## Worked example: volume per atom, density and formation energy of crystals that contain bismuth

For this exercise, 18 crystals that contain bismuth were calculated with r2SCAN in VASP 6.6.1, and the table gives their volume per atom, density and formation energy. Unlike the other columns, the mean atomic mass comes straight from the formula and not from the calculations.

\begin{tabular}{lrrrrr}
\hline
crystal & structure & volume per atom (Å³) & density (g/cm³) & mean atomic mass (u) & formation energy (eV/atom) \\
\hline
LaLuBiSb & R3m & 32.405 & 8.258 & 161.2 & -1.24 \\
LaAl4Bi3O12 & Im-3m & 10.662 & 8.299 & 53.3 & -2.61 \\
Ge2BiSb3Te8 & Pm & 31.637 & 6.524 & 124.3 & 0.03 \\
In4BiP3 & P-43m & 28.594 & 5.525 & 95.1 & -0.22 \\
CuBiO2 & Immm & 16.528 & 7.649 & 76.1 & -0.95 \\
TlMo2BiO6 & Pmm2 & 13.165 & 8.845 & 70.1 & -1.61 \\
PtBi2 & Pa-3 & 25.900 & 13.101 & 204.3 & -0.26 \\
Y2Mg3Bi4 & P-43m & 37.164 & 5.395 & 120.7 & -0.49 \\
Al2Ga5Bi3As4 & R3m & 26.571 & 5.933 & 94.9 & -0.22 \\
AlFeBi2O6 & R3 & 11.836 & 8.373 & 59.7 & -1.89 \\
Sr2BiSb2P & Imma & 32.835 & 5.552 & 109.8 & -0.66 \\
Sr3Ca5In2Bi2 & Fmm2 & 36.561 & 4.204 & 92.6 & -0.64 \\
NaCaNbBiO6 & F-43m & 14.127 & 5.418 & 46.1 & -2.21 \\
Si3Bi4 & P-43m & 31.326 & 6.968 & 131.5 & 0.31 \\
BaBiO3 & C2/m & 16.645 & 7.867 & 78.9 & -2.03 \\
InBBiAs & R3m & 24.728 & 6.875 & 102.4 & 0.22 \\
TaBiO4 & P-4m2 & 12.420 & 10.115 & 75.7 & -2.16 \\
CaSnBi2 & P4/mmm & 29.555 & 8.101 & 144.2 & -0.37 \\
\hline
\end{tabular}

On the whole, a larger volume per atom goes with a higher mean atomic mass in this table. Check Sr3Ca5In2Bi2 and PtBi2 for yourself. Sr3Ca5In2Bi2 has the larger volume per atom (36.561 Å³, against 25.900 Å³ for PtBi2), yet its mean atomic mass (92.6 u) is lower than that of PtBi2 (204.3 u). Looking down the volume per atom column, the largest value belongs to Y2Mg3Bi4 (37.164 Å³) and the smallest to LaAl4Bi3O12 (10.662 Å³).